For 12 crystals that contain zinc, the table gives the minimum direct gap and effective electron mass as calculated with LDA in VASP 6.6.1. All structures used here had previously been relaxed with PBEsol. The mean atomic mass is not a result of the calculations but follows from the formula.

| crystal | mean atomic mass (u) | minimum direct gap (eV) | electron mass (mₑ) |
|---|---|---|---|
| ZnH4SeN2 (P2_1) | 22 | 2.32 | 0.46 |
| MgZnO2 (C2/m) | 30 | 2.42 | 0.28 |
| ZnAl3GaCdO8 (R3m) | 33 | 2.88 | 0.30 |
| MgZnGeO3 (P3m1) | 35 | 1.12 | 1.43 |
| Mg2ZnHgTe4 (Cm) | 103 | 0.82 | 0.09 |
| Na2HfZnO4 (C2/m) | 44 | 3.22 | 0.37 |
| ZnSiCS (R3m) | 34 | 1.96 | 0.32 |
| ScZnInO4 (R3m) | 41 | 1.84 | 0.26 |
| Zn3HgSe4 (Cm) | 89 | 0.36 | 0.04 |
| MgZnCd2S4 (Pm) | 55 | 1.54 | 0.16 |
| MgZnSnO3 (P3m1) | 43 | 1.11 | 0.33 |
| Zn3HgTe4 (Cm) | 113 | 0.51 | 0.05 |

The effective electron mass ranges from 0.04 mₑ for Zn3HgSe4 to 1.43 mₑ for MgZnGeO3. On the whole, the mean atomic mass falls as the effective electron mass rises, though not in every case. The tendency does not hold for Na2HfZnO4 and MgZnO2: the effective electron mass of Na2HfZnO4 is larger (0.37 mₑ against 0.28 mₑ), but its mean atomic mass, 44 u, is higher than that of MgZnO2, 30 u. The comparison of MgZnGeO3 with ZnAl3GaCdO8 runs counter to the tendency as well: a larger effective electron mass, 1.43 mₑ as opposed to 0.30 mₑ, goes with a mean atomic mass that is higher, 35 u as opposed to 33 u. Among the crystals, 3 contain mercury. Their mean effective electron mass is 0.06 mₑ, that of the others 0.43 mₑ.